The maximum gap near the Fermi level and maximum atomic spin moment below were calculated for 15 point defects in crystals that contain gallium with PBE, using GPAW 26.7.0. Before these calculations, the crystal structures had been relaxed with PBEsol.

\begin{tabular}{lrrrr}
\hline
crystal & crystal structure & defect & max. gap near the Fermi level (eV) & max. spin moment of an atom (μB) \\
\hline
Ga3InN4 & P3m1 & Fe-doped, cell of 32 atoms & 0.3 & 3.658 \\
Li2AlGaO4 & C222\_1 & 25\% Ti & 3.9 & 0.582 \\
GaInP2 & R3m & Ti-doped, cell of 28 atoms & 1.1 & 0.561 \\
ScGa3O6 & Cm & Ga vacancy (site 2 of 3), cell of 29 atoms & 2.3 & 0.384 \\
AlGaIn2O6 & Cm & In vacancy (6-fold site), cell of 29 atoms & 1.7 & 0.358 \\
Al3GaO6 & R3 & Ge-doped, cell of 40 atoms & 3.3 & 0.267 \\
AlGa2N3 & Cm & Ga vacancy (site 1 of 4), cell of 23 atoms & 1.6 & 0.258 \\
AlGa5N6 & Cm & Ga vacancy (site 4 of 5), cell of 35 atoms & 1.7 & 0.238 \\
Al5GaN6 & P31m & 5.56\% C & 3.3 & 0.170 \\
Ga3AlN4 & Pm & Pb-doped, cell of 32 atoms & 1.4 & 0.128 \\
GaCuI4 & I-4 & Ga vacancy, cell of 29 atoms & 1.3 & 0.113 \\
Al2Ga3AsP4 & Cm & P vacancy (site 3 of 4), cell of 29 atoms & 0.8 & 0.112 \\
AlGaInP3 & Imm2 & In vacancy, cell of 29 atoms & 1.2 & 0.098 \\
Al2GaN3 & Cm & N vacancy (site 2 of 6), cell of 35 atoms & 2.5 & 0.067 \\
VGaC2 & R3m & V-on-Ga antisite, cell of 28 atoms & 0.8 & 0.001 \\
\hline
\end{tabular}

At 3.658 μB, the maximum atomic spin moment of Fe-doped Ga3InN4 is the largest in the table. At 0.001 μB, that of the V-on-Ga antisite in VGaC2 is the smallest. Across these crystals, maximum atomic spin moment and maximum gap near the Fermi level do not follow each other in any clear way. Averaged over the 4 crystals that contain indium, the maximum atomic spin moment is 1.169 μB. For the others it is 0.211 μB.